**A table of formation energy, transverse speed of sound, density and volume per atom for crystals of three elements**

For 15 crystals of three elements I computed the formation energy, transverse speed of sound, density and volume per atom with PBEsol in the unnamed plane-wave code. The table gives the results.

<table>
<tr><th>crystal</th><th>formation energy (eV/atom)</th><th>transverse speed of sound (km/s)</th><th>density (g/cm³)</th><th>volume per atom (Å³)</th></tr>
<tr><td>TaCo2N3 (C2/m)</td><td>-0.25</td><td>3.00</td><td>10.801</td><td>8.733</td></tr>
<tr><td>Mg5Zn2O7 (C2/m)</td><td>-2.37</td><td>4.81</td><td>4.570</td><td>9.455</td></tr>
<tr><td>HfTi3C4 (P4/mmm)</td><td>-0.90</td><td>5.07</td><td>7.287</td><td>10.543</td></tr>
<tr><td>MnCoF6 (R-3)</td><td>-2.11</td><td>2.98</td><td>3.917</td><td>12.074</td></tr>
<tr><td>Ni3PtW (Cm)</td><td>-0.20</td><td>2.70</td><td>15.009</td><td>12.280</td></tr>
<tr><td>NiPdSi2 (Pmn2_1)</td><td>-0.56</td><td>3.19</td><td>6.936</td><td>13.243</td></tr>
<tr><td>LaBiO4 (C2/c)</td><td>-2.04</td><td>2.61</td><td>7.780</td><td>14.653</td></tr>
<tr><td>TaVAl6 (P4/mmm)</td><td>-0.30</td><td>4.45</td><td>5.443</td><td>15.016</td></tr>
<tr><td>TaNbP2 (Imm2)</td><td>-1.07</td><td>3.65</td><td>8.989</td><td>15.509</td></tr>
<tr><td>Ta2RuW (P4/mmm)</td><td>-0.27</td><td>2.54</td><td>16.776</td><td>16.006</td></tr>
<tr><td>SrCu2S2 (I4/mmm)</td><td>-0.96</td><td>2.38</td><td>5.401</td><td>17.144</td></tr>
<tr><td>ThAsTe (P4/nmm)</td><td>-1.19</td><td>2.12</td><td>9.106</td><td>26.416</td></tr>
<tr><td>MgCdSe2 (P3m1)</td><td>-0.89</td><td>1.80</td><td>4.506</td><td>27.148</td></tr>
<tr><td>Cs2WCl6 (Fm-3m)</td><td>-1.45</td><td>1.22</td><td>4.218</td><td>28.976</td></tr>
<tr><td>Ca3GeAs (Pm-3m)</td><td>-0.51</td><td>2.69</td><td>2.785</td><td>31.936</td></tr>
</table>

HfTi3C4 has the highest transverse speed of sound in the table (5.07 km/s), and Cs2WCl6 has the lowest transverse speed of sound (1.22 km/s). Most crystals with a higher transverse speed of sound have a smaller volume per atom. This does not hold for TaVAl6 and MnCoF6. With 4.45 km/s against 2.98 km/s, TaVAl6 has the higher transverse speed of sound, yet its volume per atom is larger: 15.016 Å³ against 12.074 Å³. Taking the 3 crystals that contain tungsten separately, I get a mean transverse speed of sound of 2.15 km/s. The other crystals average 3.23 km/s. The transverse speed of sound hardly separates Ni3PtW (2.70 km/s) from Ca3GeAs (2.69 km/s), but the volume per atom does, at 12.280 Å³ and 31.936 Å³.